**Calculated defect formation energy and maximum shift of a host atom for point defects in crystals that contain tellurium**

This table holds calculated values of the defect formation energy and maximum shift of a host atom for 20 point defects in crystals that contain tellurium. The calculations were done in UPET 0.3.1 at the PET-OMat-S+D3(BJ) level.

| crystal | crystal structure | defect | defect formation energy (eV) | max. shift of a host atom (Å) |
|---|---|---|---|---|
| Te | P3_121 | Li interstitial, cell of 28 atoms | -0.741 | 0.196 |
| Sr2Li2TeC | Pmn2_1 | Te interstitial, cell of 25 atoms | -0.580 | 1.537 |
| WMoTe2Se2 | P3m1 | Li interstitial, cell of 25 atoms | -0.522 | 0.089 |
| GeSnBi4Te4Se4 | – | Sn-on-Bi antisite (site 2 of 4), sheet, cell of 28 atoms | -0.423 | 0.138 |
| CdHgTeS | P3m1 | Te-on-S antisite, cell of 36 atoms | 0.205 | 0.329 |
| Cd3TeSeS | P3m1 | Te-on-S antisite, −1.5% biaxial strain in the (0001) plane, cell of 24 atoms | 0.720 | 0.388 |
| BiSbTe3 | Pmc2_1 | Te-on-Bi antisite (site 1 of 2), cell of 40 atoms | 0.846 | 0.121 |
| Zn2CdHg3Te6 | Cm | Hg interstitial, cell of 25 atoms | 0.941 | 0.359 |
| Bi2TeSe2 | R-3m | Bi-on-Se antisite, cell of 35 atoms | 1.063 | 0.083 |
| Sb6Te8Se | Cm | Sb vacancy (site 4 of 6), cell of 29 atoms | 1.305 | 0.165 |
| Sb4Te5Se | C2/m | Te vacancy (site 3 of 3), cell of 29 atoms | 1.715 | 0.344 |
| In4Te2SeS | P3m1 | Te vacancy (site 1 of 2), cell of 31 atoms | 1.757 | 0.385 |
| WTeSe | P-6m2 | W vacancy (next to 6 Te), cell of 23 atoms | 1.942 | 0.286 |
| Bi2Te3 | R-3m | Bi interstitial, −2.25% biaxial strain in the (0001) plane, cell of 36 atoms | 2.142 | 0.370 |
| InTe | P6_3/mmc | Te vacancy, cell of 31 atoms | 2.190 | 0.390 |
| NaSbTe2 | R-3m | Sb vacancy, cell of 27 atoms | 2.432 | 0.084 |
| Cd6TeSe2S3 | Cm | Se vacancy (site 2 of 2), cell of 35 atoms | 2.732 | 0.832 |
| MgZn6Te2Se5 | R3m | Se vacancy (site 4 of 5), cell of 41 atoms | 3.497 | 0.928 |
| Al4TeSeS2 | P3m1 | S vacancy (site 2 of 2), cell of 71 atoms | 4.086 | 0.241 |
| ZnTe | I-4m2 | Zn-on-Te antisite, +1.2% biaxial strain in the (001) plane, cell of 32 atoms | 4.245 | 0.159 |

If we compare the maximum shift of a host atom with the defect formation energy, no consistent pattern appears for these crystals. Among these crystals, the Te interstitial in Sr2Li2TeC has the largest maximum shift of a host atom, at 1.537 Å, and the Bi-on-Se antisite in Bi2TeSe2 the smallest maximum shift of a host atom, at 0.083 Å. For these energies, the defects are neutral and the pure elements serve as the source and sink of atoms.